Calculated band gap and electron affinity of films with (11-20) faces that contain sulfur

For 10 films with (11-20) faces that contain sulfur, the band gap and electron affinity were calculated with PBEsol, using VASP 6.6.1, and the results are collected in the following table.

```
crystal	crystal structure	film	band gap (eV)	electron affinity (eV)
MgZnSeS(11-20)	P3m1	8.0 Å	2.59	3.545
YCuSO(11-20)	R3m	11.4 Å	1.52	2.494
NaS(11-20)	P6_3/mmc	4.5 Å	1.76	1.964
Zn3HgS4(11-20)	P3m1	7.7 Å	1.88	4.077
Mg3Te2S(11-20)	P-3m1	8.0 Å	1.16	3.772
Zn5TeSe2S2(11-20)	R3m	6.0 Å	2.09	3.575
Sn2PbS3(11-20)	P-3m1	4.1 Å	1.40	3.413
Be3HgSe2S2(11-20)	R3m	5.5 Å	1.49	4.250
Pb2SeS(11-20)	P3m1	10.1 Å	1.40	3.051
RbGdS2(11-20)	R-3m	4.1 Å	2.12	2.843
```

The band gap and the electron affinity appear to vary independently of each other in this set. Of the crystals listed, Be3HgSe2S2(11-20) has the largest electron affinity (4.250 eV), while NaS(11-20) has the smallest electron affinity (1.964 eV).